# Change in volume per atom and density of states near the Fermi level for a set of point defects in crystals that contain niobium

This table holds calculated values for 13 point defects in crystals that contain niobium. It gives their change in volume per atom and density of states near the Fermi level. PBEsol in VASP was used.

| crystal | crystal structure | defect | change in volume (%) | DOS within 0.4 eV of the Fermi level (states/eV per atom) |
|---|---|---|---|---|
| NbCo2 | cubic Laves | Au-doped, cell of 24 atoms | 2.8 | 1.49 |
| Nb3Al | Pm-3n | Sn-doped, cell of 32 atoms | 0.9 | 1.24 |
| NbAlMo2 | Ama2 | 12.5% Ti | -0.4 | 0.67 |
| Ti3NbC2 | Imm2 | 16.7% Ta | 0.2 | 0.66 |
| TaNb3Se8 | P2/m | Sb-doped, cell of 24 atoms | 3.7 | 0.54 |
| TaNbN | P3m1 | Se-doped, cell of 27 atoms | 3.9 | 0.48 |
| NbSF2 | P4/mmm | 25% Ta | 0.1 | 0.46 |
| Nb3Ga2 | P4/mbm | 12.5% Si | -0.6 | 0.41 |
| NbC | I4/mmm | 6.25% S, +1.6% biaxial strain in the (001) plane | 1.4 | 0.34 |
| Ta2NbGe6 | C222 | 16.7% Si | -1.6 | 0.33 |
| Ta3Nb3B4C2 | P-3m1 | Cl-doped, cell of 36 atoms | 3.2 | 0.29 |
| HfTa2NbN4 | P-6m2 | Zr-doped, cell of 32 atoms | 0.2 | 0.23 |
| Ta5NbN6 | P-62m | 5.56% C | 0.3 | 0.09 |

No clear tendency connects the density of states near the Fermi level with the change in volume per atom in these crystals. The largest value of the change in volume per atom is 3.9 %, for Se-doped TaNbN. The smallest is -1.6 %, for Ta2NbGe6 with 16.7% Si.